Here we look at 8 phosphorus-doped crystals. For each of them the table gives the maximum gap near the Fermi level and change in volume per atom, calculated with LDA in CP2K.

| crystal | crystal structure | defect | max. gap near the Fermi level (eV) | change in volume (%) |
|---|---|---|---|---|
| SnS2 | CdI2 type | P-doped, cell of 27 atoms | 0.474 | -2.48 |
| PbSb2Te4 | R-3m | P-doped, cell of 28 atoms | 0.289 | -2.41 |
| MoS2 | P6_3/mmc | P-doped, cell of 24 atoms | 0.374 | -1.03 |
| SiGe3 | R3m | P-doped, cell of 28 atoms | 0.367 | -0.98 |
| SiC | P3m1 | P-doped, cell of 40 atoms | 1.736 | -0.47 |
| AlAs | zinc blende | P-doped, cell of 54 atoms | 0.237 | 0.27 |
| Mo2Se3S | P3m1 | P-doped, cell of 24 atoms | 0.204 | -0.85 |
| Al2InAs3 | C222 | P-doped, cell of 24 atoms | 1.197 | -0.90 |

In this table the change in volume per atom and the maximum gap near the Fermi level show no clear relation to each other. Among the crystals in the table, P-doped AlAs has the largest change in volume per atom (0.27 %), and P-doped SnS2 has the smallest change in volume per atom (-2.48 %).